**Calculated formation energy and mean nearest-neighbour distance for crystals of two elements**

The table lists formation energy and mean nearest-neighbour distance for 13 crystals of two elements. All values were calculated with PET-OMAD-S in UPET 0.3.1.

```
crystal,structure,formation energy (eV/atom),mean nearest-neighbour distance (Å)
RuB2,Pmmn,-0.32,1.928
AlCu3,Cu3Au type,-0.19,2.567
IrRu,P-3m1,-0.01,2.633
IrRu3,Imm2,-0.03,2.639
HgSe,wurtzite,-0.20,2.655
NbGa3,I4/mmm,-0.36,2.668
TaPd5,C2/m,-0.44,2.712
AgCl,rock salt,-0.42,2.723
Al5W,P6_322,-0.14,2.740
TaMo,Cmmm,-0.09,2.742
In7Pt3,Im-3m,-0.44,2.775
Hf5Te4,I4/m,-0.70,2.910
Ag3Bi,Cu3Au type,0.06,3.026
```

- The formation energy does not follow the mean nearest-neighbour distance in any clear way.
- Ag3Bi has the highest formation energy in the table, 0.06 eV/atom. Hf5Te4 has the lowest formation energy, −0.70 eV/atom.
- IrRu3 and NbGa3 match in mean nearest-neighbour distance (2.639 Å, 2.668 Å) but not in formation energy (−0.03 eV/atom, −0.36 eV/atom).